For 7 crystals of space group I-43m, the formation energy, lattice parameter a and net spin moment per atom were calculated with PBE, using VASP 6.6.1. The table collects the results.

| crystal | formation energy (eV/atom) | a (Å) | net moment per atom (μB) |
|---|---|---|---|
| V5Ag3P6 | 0.09 | 10.13 | 0.4 |
| La3V4Ir4 | -0.37 | 7.73 | 0.0 |
| Na3Mn4Ge4 | 0.00 | 7.58 | 1.0 |
| La6Mn6Si17 | -0.06 | 10.67 | 0.6 |
| Li6Zn5Fe2 | -0.08 | 9.13 | 0.3 |
| Ca3Ni4Ge4 | -0.55 | 7.35 | 0.0 |
| Sr3Mn4Al4 | 0.01 | 7.91 | 0.9 |

In general, the net spin moment per atom is larger where the formation energy is higher, though not in every case. The tendency does not hold for V5Ag3P6 and Na3Mn4Ge4. The formation energy of V5Ag3P6 is higher (0.09 eV/atom against 0.00 eV/atom), but its net spin moment per atom is smaller (0.4 μB against 1.0 μB). The formation energy ranges from -0.55 eV/atom for Ca3Ni4Ge4 to 0.09 eV/atom for V5Ag3P6. Averaged over the 3 crystals that contain manganese, the formation energy is -0.02 eV/atom. For the remaining crystals it is -0.23 eV/atom.